# Sheets that contain oxygen: minimum direct gap and ionisation energy

The minimum direct gap and ionisation energy of 6 sheets that contain oxygen are shown below. They were computed with VASP at the PBE+rVV10L level. All structures were first relaxed with PBE+D3(BJ). The values were then calculated on these structures.

| crystal | form | minimum direct gap (eV) | ionisation energy (eV) |
|---|---|---|---|
| SnO2 | 3 layers | 2.3 | 8.268 |
| SbBrO | 2 layers | 2.2 | 6.625 |
| NaBH4O4 | single layer | 4.6 | 5.945 |
| PbO | single layer | 2.8 | 4.777 |
| MgH2O2 | 3 layers | 3.3 | 4.455 |
| SnO | 4 layers | 1.7 | 4.277 |

Of the crystals in the table, NaBH4O4 has the largest minimum direct gap, at 4.6 eV. SnO has the smallest, at 1.7 eV. No clear link between the ionisation energy and the minimum direct gap appears in these data.